Set: 10 crystals of space group P4mm. Quantities: mean nearest-neighbour distance and formation energy. Source: vdW-DF-C09 calculations in SIESTA. The mean atomic mass was not computed in these runs. It is set by the composition.

```json
[
  {"crystal": "ZrSnPb2O6", "mean nearest-neighbour distance (Å)": 2.16, "formation energy (eV/atom)": -2.15, "mean atomic mass (u)": 72.03},
  {"crystal": "TiSnPb2O6", "mean nearest-neighbour distance (Å)": 2.09, "formation energy (eV/atom)": -2.08, "mean atomic mass (u)": 67.70},
  {"crystal": "CdSnO2", "mean nearest-neighbour distance (Å)": 2.23, "formation energy (eV/atom)": -1.22, "mean atomic mass (u)": 65.78},
  {"crystal": "CuSn5O6", "mean nearest-neighbour distance (Å)": 2.18, "formation energy (eV/atom)": -1.35, "mean atomic mass (u)": 62.76},
  {"crystal": "MgTiSe3", "mean nearest-neighbour distance (Å)": 2.47, "formation energy (eV/atom)": -0.83, "mean atomic mass (u)": 61.82},
  {"crystal": "MgSn5O6", "mean nearest-neighbour distance (Å)": 2.19, "formation energy (eV/atom)": -1.67, "mean atomic mass (u)": 59.49},
  {"crystal": "W3MoO12", "mean nearest-neighbour distance (Å)": 1.83, "formation energy (eV/atom)": -2.32, "mean atomic mass (u)": 52.47},
  {"crystal": "Ba2ZrTiO6", "mean nearest-neighbour distance (Å)": 2.14, "formation energy (eV/atom)": -3.62, "mean atomic mass (u)": 50.97},
  {"crystal": "MgTiS3", "mean nearest-neighbour distance (Å)": 2.33, "formation energy (eV/atom)": -1.23, "mean atomic mass (u)": 33.67},
  {"crystal": "MgTiO3", "mean nearest-neighbour distance (Å)": 1.89, "formation energy (eV/atom)": -3.02, "mean atomic mass (u)": 24.03}
]
```

A higher formation energy usually goes with a larger mean nearest-neighbour distance in this table. Not all pairs follow the trend. W3MoO12 has a higher formation energy than Ba2ZrTiO6 (-2.32 eV/atom vs. -3.62 eV/atom). Its mean nearest-neighbour distance is smaller, though: 1.83 Å vs. 2.14 Å. The mean nearest-neighbour distance is largest for MgTiSe3 and smallest for W3MoO12. The two values are 2.47 Å and 1.83 Å.